# Crystals of space group P2_1/c: band gap on the k-point mesh and maximum atomic spin moment

For 10 crystals of space group P2_1/c, the band gap on the k-point mesh and maximum atomic spin moment are given in the following table. The values were obtained from calculations with PBE+U in VASP. A gap below 0.1 eV counts as zero. Unlike the other values, the mean atomic mass is not a calculated result. It is taken from the formula.

```
crystal     gap on the k-point mesh (eV)  mean atomic mass (u)  max. spin moment of an atom (μB)
Li2CoS2O8                            3.2                 20.38                              2.77
CrNi2P2O8                            2.5                 27.64                              3.77
MnSe2O6                              1.4                 34.32                              3.15
CoAgAsO4                             1.2                 43.67                              2.71
Mn2BO4                               0.6                 26.38                              4.60
NiPt2P2O10                           0.5                 44.72                              1.78
V2Cu6O7                              0.0                 39.68                              1.12
Y2NiRuO6                             0.0                 43.36                              1.74
Gd2Ni3SiGe                           0.0                 84.47                              6.96
Gd2W3Si4                             0.0                108.71                              6.90
```

A higher mean atomic mass mostly goes with a smaller band gap on the k-point mesh in this table, but not in every case. An exception to this tendency is formed by NiPt2P2O10 and V2Cu6O7. The mean atomic mass of NiPt2P2O10 is higher (44.72 u against 39.68 u), yet its band gap on the k-point mesh (0.5 eV) is larger than that of V2Cu6O7 (0.0 eV).